The table lists the band gap, electron affinity and mean nearest-neighbour distance of 13 films that contain zinc, calculated with PBEsol in GPAW 26.7.0.

| crystal | crystal structure | film | band gap (eV) | electron affinity (eV) | mean nearest-neighbour distance (Å) |
|---|---|---|---|---|---|
| ZnGeP2(110) | I-42d | 5.8 Å | 0.2 | 5.2 | 2.3000 |
| ZnSe2(110) | Pa-3 | 6.6 Å | 0.8 | 4.3 | 2.4337 |
| Zn4TeSe3(10-10) | – | 14 Å, Te at the surface | 1.0 | 3.9 | 2.4386 |
| ZnTe(10-10) | P6_3mc | 11.1 Å | 1.3 | 3.8 | 2.5660 |
| Zn5Te4Se(010) | Cm | 6.4 Å | 1.5 | 3.8 | 2.5114 |
| SrZn2P2(11-20) | P-3m1 | 4.0 Å | 1.5 | 2.6 | 2.4616 |
| Zn3HgS4(010) | Cm | 7.7 Å | 2.0 | 4.1 | 2.2961 |
| ZnCd4Se3S2(100) | Imm2 | 4.2 Å | 2.1 | 3.8 | 2.4109 |
| ZnCd3Se3S(010) | Cm | 4.2 Å | 2.3 | 3.7 | 2.4108 |
| ZnCd3Te4(010) | Cm | 4.5 Å | 2.4 | 3.2 | 2.6461 |
| ZnCdTe2(11-20) | P3m1 | 4.4 Å | 2.5 | 3.1 | 2.6012 |
| Zn2BeSeS2(010) | Imm2 | 11.1 Å | 2.6 | 3.2 | 2.1809 |
| Ta2ZnO6(001) | C2 | 11.7 Å | 3.9 | 2.2 | 1.8665 |

The electron affinity ranges from 2.2 eV for Ta2ZnO6(001) to 5.2 eV for ZnGeP2(110). On the whole, a larger band gap goes with a smaller electron affinity. The tendency does not hold for ZnCd3Se3S(010) and SrZn2P2(11-20). Although ZnCd3Se3S(010) has a larger band gap (2.3 eV, compared with 1.5 eV), its electron affinity is larger: 3.7 eV against 2.6 eV. Zn3HgS4(010) and ZnTe(10-10) form a second exception: Zn3HgS4(010) has the larger band gap (2.0 eV against 1.3 eV), yet its electron affinity is larger (4.1 eV against 3.8 eV).